The table below lists the Fermi velocity, volume per atom, band gap and elastic constant C44 of 14 crystals that contain germanium, all calculated with r2SCAN in VASP.

```
crystal      structure  mean Fermi velocity (×10⁵ m/s)  volume per atom (Å³)  band gap (eV)  C44 (GPa)
InGe       zinc blende                             7.1                 28.98           0.00       0.95
GaGe       zinc blende                             7.9                 23.25           0.00       4.07
Ni2AgGe        Heusler                             6.0                 12.91           0.00      12.75
GeSn         rock salt                            13.4                 23.60           0.00      12.86
SiGe         rock salt                            14.2                 17.60           0.00      20.75
GeSn             P-3m1                             4.4                 29.01           0.00      25.33
Cu2Ge     antifluorite                            10.8                 14.83           0.00      36.07
CoGe2         fluorite                             6.4                 14.61           0.00      42.69
Li3Ge            Fm-3m                             7.7                 14.99           0.00      45.75
Pt3Ge       Cu3Au type                             3.3                 15.25           0.00      59.10
MnCoRhGe         F-43m                             6.6                 12.82           0.00     106.45
Fe3Ge       Cu3Au type                             5.3                 12.31           0.00     110.25
FeCo2Ge        Heusler                             9.7                 11.60           0.00     135.96
GeC          rock salt                             7.2                 10.27           0.00     158.74
```

In general, the elastic constant C44 falls as the volume per atom rises, though not in every case. Pt3Ge and Ni2AgGe run counter to this tendency. Pt3Ge has the larger volume per atom of the two, 15.25 Å³ against 12.91 Å³, but a higher elastic constant C44, 59.10 GPa against 12.75 GPa. A second departure is seen for GeSn (P-3m1) relative to GaGe: the volume per atom of GeSn (P-3m1) is larger, 29.01 Å³ versus 23.25 Å³, whereas its elastic constant C44 is higher, 25.33 GPa versus 4.07 GPa.